# Table of mean nearest-neighbour distance and density of states near the Fermi level for crystals that contain chromium

We calculate the mean nearest-neighbour distance and density of states near the Fermi level of 8 crystals that contain chromium with optB88-vdW in VASP, and the table below gives the results.

| crystal | structure | mean nearest-neighbour distance (Å) | DOS within 0.2 eV of the Fermi level (states/eV per atom) |
|---|---|---|---|
| TiCrC | P3m1 | 2.03 | 0.90 |
| CrMoN2 | P6_3/mmc | 2.07 | 0.66 |
| NbCrN2 | P-6m2 | 2.12 | 0.66 |
| TaCrN2 | P4/mmm | 2.13 | 0.47 |
| SrCrO2 | P4/mmm | 2.14 | 0.74 |
| Cr3Si | Pm-3n | 2.32 | 0.71 |
| Cr2Al | I4/mmm | 2.45 | 0.85 |
| CrAlMo | I4mm | 2.57 | 0.88 |

The density of states near the Fermi level is highest for TiCrC, at 0.90 states/eV per atom, and lowest for TaCrN2, at 0.47 states/eV per atom. No clear tendency connects density of states near the Fermi level and mean nearest-neighbour distance in the table. The mean density of states near the Fermi level comes to 0.60 states/eV per atom for the 3 crystals that contain nitrogen and to 0.82 states/eV per atom for the others.